**Calculated surface energy and mean nearest-neighbour distance of films with (001) faces**

Below are calculated values for 7 films with (001) faces. The table gives the surface energy and mean nearest-neighbour distance, computed with PET-OMat-S in UPET.

| crystal | crystal structure | film | surface energy (J/m²) | mean nearest-neighbour distance (Å) |
|---|---|---|---|---|
| WGe(001) | P2_13 | 12.5 Å | 1.7 | 2.542 |
| Fe(001) | bcc | 9.9 Å | 2.7 | 2.454 |
| NiRuSiGe(001) | P2_1 | 9.3 Å | 1.8 | 2.360 |
| CoNi2Si6(001) | Immm | 22.6 Å | 1.3 | 2.316 |
| Ba2MnO3(001) | C2/c | 6.3 Å | 0.6 | 2.203 |
| TiNbN2(001) | I4_1/amd | 6.4 Å | 0.9 | 2.110 |
| HfTiO4(001) | C2/m | 6.5 Å | 1.1 | 1.890 |

The surface energy is highest for Fe(001) (2.7 J/m²) and lowest for Ba2MnO3(001) (0.6 J/m²). As a tendency, the surface energy is higher in crystals whose mean nearest-neighbour distance is larger. An exception to the trend: Ba2MnO3(001) has a larger mean nearest-neighbour distance than HfTiO4(001) (2.203 Å against 1.890 Å), but a lower surface energy (0.6 J/m² against 1.1 J/m²).